# Crystals of space group P2/m: shear modulus and mean nearest-neighbour distance

Using UPET 0.3.1, the shear modulus and mean nearest-neighbour distance were calculated at the PET-OMat-S+D3(BJ) level for 6 crystals of space group P2/m, and the values are summarised in the following table.

```
crystal     shear modulus (GPa)  mean nearest-neighbour distance (Å)
NaLaMg4Sb4                24.61                                2.914
NaLaMg4As4                34.17                                2.716
NaLaMg4P4                 38.39                                2.631
YSc2InN4                 118.17                                2.277
Sc2AlIn3N6               110.36                                2.203
Sc5AlN6                  155.59                                2.186
```

Broadly speaking, the mean nearest-neighbour distance and the shear modulus move in opposite directions: where the former is larger, the latter is usually lower. This tendency is not without exceptions. YSc2InN4 has a larger mean nearest-neighbour distance than Sc2AlIn3N6 (2.277 Å against 2.203 Å), yet its shear modulus is higher (118.17 GPa against 110.36 GPa). At 2.914 Å, the mean nearest-neighbour distance of NaLaMg4Sb4 is the largest in the set. The smallest value, 2.186 Å, belongs to Sc5AlN6.